Results for crystals that contain indium: Debye temperature, minimum direct gap, effective electron mass and longitudinal speed of sound

This table holds calculated Debye temperature, minimum direct gap, effective electron mass and longitudinal speed of sound for 12 crystals that contain indium. The calculations were done in the unnamed code at the PBEsol level.

\begin{tabular}{lrrrrr}
\hline
crystal & structure & elastic Debye temperature (K) & minimum direct gap (eV) & electron mass (mₑ) & longitudinal speed of sound (km/s) \\
\hline
ScInO3 & R3c & 512 & 2.8 & 0.39 & 6.89 \\
In2SiGeO7 & Cm & 444 & 2.5 & 0.30 & 6.07 \\
Sc2Al2InN5 & C2/m & 780 & 2.0 & 0.55 & 8.67 \\
Y2InCu3O6 & C2/m & 338 & 1.9 & 0.76 & 5.61 \\
Al5InP6 & P3m1 & 458 & 1.6 & 0.40 & 6.97 \\
ScInN2 & Pmn2\_1 & 403 & 1.6 & 0.34 & 6.20 \\
ZnIn2SnO6 & R3 & 417 & 1.3 & 0.17 & 5.79 \\
LiIn2AgS4 & I-4 & 229 & 1.2 & 0.18 & 4.06 \\
AlIn2N3 & Immm & 593 & 1.1 & 0.14 & 6.96 \\
CaGaInTe4 & I-4 & 146 & 0.8 & 0.22 & 2.63 \\
AlGa2In3P6 & P3m1 & 351 & 0.6 & 0.18 & 5.43 \\
Al2InSbP2 & P3m1 & 333 & 0.5 & 0.11 & 5.31 \\
\hline
\end{tabular}

- The largest effective electron mass in the table belongs to Y2InCu3O6, at 0.76 mₑ. The smallest belongs to Al2InSbP2, at 0.11 mₑ.
- If one sorts the crystals by effective electron mass, the minimum direct gap mostly increases along with it: a larger effective electron mass tends to come with a larger minimum direct gap.
- One exception is Y2InCu3O6. Its effective electron mass is larger than that of ScInO3 (0.76 mₑ against 0.39 mₑ), and still its minimum direct gap, at 1.9 eV, is smaller than that of ScInO3, at 2.8 eV.